# Calculated change in volume per atom and distance to the site's neighbours of cadmium-doped crystals that contain phosphorus

The table lists the change in volume per atom and distance to the site's neighbours of 7 cadmium-doped crystals that contain phosphorus, calculated with GFN1-xTB in tblite.

| crystal | crystal structure | defect | change in volume (%) | mean distance to neighbours (Å) |
|---|---|---|---|---|
| AlP | zinc blende | Cd-doped, cell of 32 atoms | 2.0 | 2.696 |
| Al3GaAs2P2 | Cm | Cd-doped, cell of 32 atoms | 2.0 | 2.677 |
| Al3As2P | Cm | Cd-doped, cell of 36 atoms | 1.9 | 2.677 |
| GaInAsP | P-4m2 | Cd-doped, +1.5% biaxial strain in the (001) plane, cell of 32 atoms | 1.3 | 2.655 |
| GaInP2 | P-4m2 | Cd-doped, cell of 32 atoms | 0.5 | 2.629 |
| Al2AsP | Cm | Cd-doped, −3.6% biaxial strain in the (11-20) plane, cell of 36 atoms | 1.5 | 2.623 |
| GaP | R3m | Cd-doped, +1.6% biaxial strain in the (111) plane, cell of 32 atoms | 0.9 | 2.616 |

Of all entries, Cd-doped AlP has the largest distance to the site's neighbours, at 2.696 Å, while Cd-doped GaP has the smallest, at 2.616 Å. Broadly, distance to the site's neighbours and change in volume per atom rise together, so a larger distance to the site's neighbours usually means a larger change in volume per atom. Cd-doped GaInAsP goes against this: its distance to the site's neighbours is larger than that of Cd-doped Al2AsP (2.655 Å against 2.623 Å), yet its change in volume per atom is smaller (1.3 % against 1.5 %). For the 4 crystals that contain aluminium, the distance to the site's neighbours averages 2.668 Å. For the others it averages 2.633 Å.